**Elastic constant C11 and transverse speed of sound for a set of crystals of two elements**

The following table covers 12 crystals of two elements. The elastic constant C11 and transverse speed of sound given there were calculated in UPET with PET-OMat-S.

<table>
<tr><th>crystal</th><th>structure</th><th>C11 (GPa)</th><th>transverse speed of sound (km/s)</th></tr>
<tr><td>La3Ni2</td><td>R-3</td><td>53.2</td><td>0.988</td></tr>
<tr><td>SnSe2</td><td>I-42d</td><td>16.1</td><td>1.143</td></tr>
<tr><td>CuI</td><td>zinc blende</td><td>48.8</td><td>1.451</td></tr>
<tr><td>PdSi</td><td>CsCl type</td><td>185.8</td><td>1.467</td></tr>
<tr><td>ThSb2</td><td>P4/nmm</td><td>116.7</td><td>1.796</td></tr>
<tr><td>AgMo3</td><td>Pm-3n</td><td>340.3</td><td>2.017</td></tr>
<tr><td>Si3Sb4</td><td>P-43m</td><td>66.3</td><td>2.243</td></tr>
<tr><td>NaCu2</td><td>cubic Laves</td><td>91.8</td><td>2.310</td></tr>
<tr><td>WSi</td><td>WC type</td><td>246.7</td><td>2.560</td></tr>
<tr><td>Co2Cu</td><td>I4/mmm</td><td>289.5</td><td>2.881</td></tr>
<tr><td>WB2</td><td>P6/mmm</td><td>520.6</td><td>2.982</td></tr>
<tr><td>MnAl2</td><td>fluorite</td><td>126.0</td><td>3.470</td></tr>
</table>

In the table, MnAl2 has the highest transverse speed of sound and La3Ni2 the lowest transverse speed of sound, with values of 3.470 km/s and 0.988 km/s respectively. Crystals with a higher transverse speed of sound tend, on the whole, to have a higher elastic constant C11 as well. For MnAl2 and AgMo3 the tendency is reversed. The transverse speed of sound is 3.470 km/s for MnAl2 and 2.017 km/s for AgMo3, while the elastic constant C11 is 126.0 GPa and 340.3 GPa, so that the elastic constant C11 of MnAl2 is lower despite its higher transverse speed of sound.